Listed below are the density of states near the Fermi level, work function and surface energy of 10 films with (010) faces that contain silicon. All values were calculated with PBE in CP2K.

```
crystal	crystal structure	film	DOS within 0.2 eV of the Fermi level (states/eV per atom)	work function (eV)	surface energy (J/m²)
Si2Ge2SnC(010)	Cm	5.5 Å	0.336	4.3	0.83
ZrHfSi4(010)	Amm2	3.7 Å	0.768	4.7	1.91
NiIrSi2(010)	Pmc2_1	17.9 Å	0.333	4.7	2.68
PdPtSi2(010)	Pmc2_1	12.2 Å	0.478	4.9	1.97
RhSi(010)	P2_1/c	4.6 Å	0.450	4.9	1.68
NbWSi4(010)	Cmmm	8.0 Å	0.425	4.4	2.10
TaIrSi(010)	Pnma	7.6 Å	0.668	5.0	2.90
NiPdSiGe(010)	P2_1/m	6.9 Å	0.479	4.6	1.33
VW3Si8(010)	Immm	7.9 Å	0.683	4.5	2.41
TiVSi4(010)	Amm2	5.2 Å	0.747	4.6	1.93
```

Across the table, the density of states near the Fermi level gives no clear indication of the work function. In the table, the highest density of states near the Fermi level belongs to ZrHfSi4(010) (0.768 states/eV per atom) and the lowest density of states near the Fermi level to NiIrSi2(010) (0.333 states/eV per atom).